### Table of longitudinal speed of sound, transverse speed of sound and shear modulus: crystals of four elements

Here you will find 15 crystals of four elements together with their longitudinal speed of sound, transverse speed of sound and shear modulus. Every value comes from a MACE-MPA-0 calculation run in MACE.

| crystal | structure | longitudinal speed of sound (km/s) | transverse speed of sound (km/s) | shear modulus (GPa) |
|---|---|---|---|---|
| Y3Al3NiPd2 | P-6 | 4.68 | 2.408 | 33.44 |
| GaB5Sb3As3 | Cm | 5.28 | 2.698 | 41.07 |
| Mn2AlGaIn2 | P4mm | 3.86 | 1.986 | 26.41 |
| Cu4SiGeO8 | I-4 | 5.40 | 2.133 | 21.78 |
| RbLi6BiO6 | R-3m | 5.98 | 3.437 | 52.74 |
| Zr2Al12WMo | Pmmm | 6.97 | 4.081 | 85.76 |
| InCuIr4O8 | F-43m | 3.81 | 1.094 | 12.33 |
| Al8Co3Ni2Cu3 | Pmm2 | 6.52 | 3.415 | 69.48 |
| La2ScAlO6 | Fm-3m | 7.01 | 3.860 | 90.93 |
| AuPtSn6Bi2 | C2 | 2.62 | 1.107 | 11.65 |
| Si2GeSnO8 | Cmm2 | 8.79 | 5.140 | 144.17 |
| Co2NiRuGe4 | Pm | 5.15 | 2.724 | 62.74 |
| ScInCdSe4 | P222 | 2.89 | 1.553 | 10.96 |
| Al2In3As3P2 | R3m | 4.80 | 2.459 | 26.67 |
| Ba3Nb2SnO9 | P4/mmm | 5.92 | 3.368 | 74.10 |

Among the crystals in the table, Si2GeSnO8 has the highest transverse speed of sound at 5.140 km/s, and InCuIr4O8 has the lowest at 1.094 km/s. On the whole, shear modulus and transverse speed of sound rise together here: a higher shear modulus usually comes with a higher transverse speed of sound. The trend does not hold for InCuIr4O8 and ScInCdSe4. InCuIr4O8 has a higher shear modulus than ScInCdSe4 (12.33 GPa and 10.96 GPa). Its transverse speed of sound of 1.094 km/s is still lower than the 1.553 km/s of ScInCdSe4. The mean transverse speed of sound is 1.773 km/s for the 4 crystals that contain indium and 3.125 km/s for all the others.

The calculations do not tell us which of these crystals can be made, and a few of them have only been studied on paper.